Crystals of four elements: minimum direct gap and effective electron mass

This entry lists 10 crystals of four elements together with their minimum direct gap and effective electron mass, which I obtained from PBE calculations in SIESTA. The crystal structures were relaxed beforehand with r2SCAN, not with the method used here.

| crystal | minimum direct gap (eV) | electron mass (mₑ) |
|---|---|---|
| Cd2SiSnO6 (R3) | 1.763 | 0.22 |
| RbCa4AsO3 (P-6m2) | 1.832 | 0.38 |
| ZrHfGe2O6 (P4mm) | 1.851 | 0.59 |
| NaInW2O8 (I-4) | 2.079 | 0.81 |
| Zr2Pb4Sb2O13 (Imm2) | 2.080 | 0.37 |
| ZrTi2Pb3O9 (Cmmm) | 2.139 | 0.69 |
| Li2NbSbO6 (P4/m) | 2.295 | 0.34 |
| Ba2TiSnO6 (Pmm2) | 2.321 | 0.34 |
| LuYSi2O7 (C2) | 4.859 | 0.51 |
| NaHSO4 (P2_1/c) | 5.912 | 0.55 |

The effective electron mass ranges from 0.22 mₑ for Cd2SiSnO6 to 0.81 mₑ for NaInW2O8. The effective electron mass and the minimum direct gap appear unrelated here.